We calculated the minimum direct gap, density and volume per atom of 9 crystals that contain bismuth with PBEsol+D3. The calculations were run in GPAW. The results are in the table. The mean atomic mass is not a calculated result. It follows from the formula.

| crystal | minimum direct gap (eV) | mean atomic mass (u) | density (g/cm³) | volume per atom (Å³) |
|---|---|---|---|---|
| BiSbTeSe2 (R3m) | 0.22 | 123.3 | 7.36 | 27.80 |
| InBiTeSe2 (R3m) | 1.05 | 121.9 | 7.50 | 26.98 |
| BiAsTeSe2 (R3m) | 0.29 | 113.9 | 7.38 | 25.64 |
| Bi2S3 (R-3m) | 0.31 | 102.8 | 6.97 | 24.50 |
| CsNa2Bi (Heusler) | 0.21 | 97.0 | 4.93 | 32.69 |
| InBiS3 (R3c) | 1.52 | 84.0 | 5.86 | 23.81 |
| GaBiS3 (R3c) | 0.99 | 75.0 | 5.81 | 21.43 |
| AlBiS3 (R3c) | 1.77 | 66.4 | 5.36 | 20.59 |
| Li3Bi (P6_3/mmc) | 1.07 | 57.4 | 4.81 | 19.84 |

There is a trend in the table. Crystals with a higher mean atomic mass tend to have a larger volume per atom. InBiTeSe2 does not fit the trend when compared with CsNa2Bi. It has the higher mean atomic mass of the two (121.9 u and 97.0 u). However, its volume per atom is smaller (26.98 Å³ and 32.69 Å³). Of the crystals in the table, 4 contain sulfur. On average, their volume per atom is 22.58 Å³. For the remaining ones it is 26.59 Å³.